This section turns to 13 crystals that contain tellurium, whose band gaps were computed with evGW0@r2SCAN as implemented in VASP and are listed in the table that follows. The calculations start from crystal structures that had already been relaxed with HSE06+D3. The column of mean atomic masses stands apart from the rest, as these values follow from the formula rather than from the calculations.

```
crystal,mean atomic mass (u),band gap (eV)
Sb2Te3 (R-3m),125,0.4
Bi3SbTe4Se2 (Pm),142,0.5
Bi2Te3 (R3m),160,0.7
Bi2Te2S (R-3m),141,0.7
In2TeSe (P-6m2),109,0.9
InSiTe3 (P-31m),105,1.1
In2TeSe (P-3m1),109,1.2
W2TeSe2S (P3m1),114,1.2
Ga2TeSe (P-6m2),87,1.4
Ga7InTe3Se5 (P3m1),86,1.4
Al2TeSe (P-6m2),65,2.1
La2Te2S (R-3m),113,2.2
TeH4CN2 (Pnma),21,5.0
```

- The largest band gap in the table is found for TeH4CN2, namely 5.0 eV, and the smallest for Sb2Te3, namely 0.4 eV.
- In most cases, a crystal whose mean atomic mass is higher than that of another has the smaller band gap of the two, though some pairs depart from this pattern.
- La2Te2S runs against this tendency: its mean atomic mass of 113 u is higher than that of InSiTe3 (105 u), yet its band gap, 2.2 eV, is larger than the 1.1 eV found for InSiTe3.
- The mean band gap is 0.6 eV among the 3 crystals that contain bismuth and 1.7 eV among those that do not.